## Table of distance to the site's neighbours, maximum gap near the Fermi level and change in volume per atom for nitrogen-doped crystals

Below are 6 nitrogen-doped crystals with their distance to the site's neighbours, maximum gap near the Fermi level and change in volume per atom. I computed every value in VASP at the r2SCAN+D3(BJ) level.

```
crystal     crystal structure                     defect  mean distance to neighbours (Å)  max. gap near the Fermi level (eV)  change in volume (%)
Mg2H2O3                 P-3m1  N-doped, cell of 28 atoms                             2.16                                2.42                  2.02
CaH2O2                  P-3m1  N-doped, cell of 30 atoms                             1.02                                3.45                  1.21
AlClO                    Pmmn  N-doped, cell of 24 atoms                             1.96                                4.96                  0.94
SnS2                CdI2 type  N-doped, cell of 27 atoms                             2.20                                1.22                 -1.10
ZrSnSeS3                 P3m1  N-doped, cell of 24 atoms                             2.21                                0.82                 -1.80
ZrHf2Se4S2                 Cm  N-doped, cell of 27 atoms                             2.05                                1.14                 -2.30
```

As a rule, the distance to the site's neighbours is smaller where the maximum gap near the Fermi level is larger, though not in every case. N-doped Mg2H2O3 has a larger maximum gap near the Fermi level than N-doped ZrHf2Se4S2 (2.42 eV against 1.14 eV), yet its distance to the site's neighbours is larger (2.16 Å against 2.05 Å). Of all the crystals here, N-doped ZrSnSeS3 has the largest distance to the site's neighbours (2.21 Å) and N-doped CaH2O2 the smallest distance to the site's neighbours (1.02 Å). Of the crystals in the table, 3 contain sulfur. Their mean distance to the site's neighbours is 2.15 Å, while the others average 1.71 Å.